Here are 16 films that contain magnesium. For each one the table gives the ionisation energy, electron affinity and band gap. These are calculated values, from PBE runs in GPAW.

```
crystal          crystal structure                     film  ionisation energy (eV)  electron affinity (eV)  band gap (eV)
SrMg2N2(11-20)               P-3m1                    7.3 Å                     3.4                    2.70          0.663
MgBe2Pb2S5(100)               C2/m                    6.4 Å                     5.4                    4.62          0.743
MgGeN2(11-20)                 P3m1                    4.9 Å                     5.2                    4.43          0.802
NaMgAs(001)                 P4/nmm                   21.6 Å                     3.0                    2.02          0.983
KMgSb(100)                  P4/nmm                   14.5 Å                     3.6                    2.62          1.006
Mg2PBr(11-20)                  R3m                   12.7 Å                     5.1                    4.09          1.010
MgHfN2(110)                  I-42d                    6.9 Å                     3.8                    2.68          1.136
Mg2ZnO3(001)                     –   9 Å, Mg at the surface                     4.4                    3.03          1.345
MgZn5O6(10-10)                P31m                   14.8 Å                     6.2                    4.83          1.383
MgZn2O3(010)                     –  15 Å, Zn at the surface                     6.1                    4.51          1.588
MgZn3O4(11-20)                P3m1                    8.2 Å                     5.9                    4.22          1.652
MgTe(10-10)                 P6_3mc                   12.0 Å                     5.6                    3.67          1.923
MgZnO2(100)                   C2/m                    6.4 Å                     5.2                    3.10          2.098
MgCdSeS(11-20)                P3m1                    8.4 Å                     6.1                    3.94          2.126
MgV2O6(010)                   C2/m                    3.5 Å                     7.4                    4.91          2.443
Mg3Br4F2(100)               I4/mmm                   15.7 Å                     7.3                    3.82          3.496
```

Here electron affinity and ionisation energy mostly rise together. A larger electron affinity usually comes with a higher ionisation energy. MgBe2Pb2S5(100) and Mg3Br4F2(100) break the pattern. With 4.62 eV against 3.82 eV, MgBe2Pb2S5(100) has the larger electron affinity. Its ionisation energy of 5.4 eV is lower than the 7.3 eV of Mg3Br4F2(100). The electron affinity ranges from 2.02 eV for NaMgAs(001) to 4.91 eV for MgV2O6(010).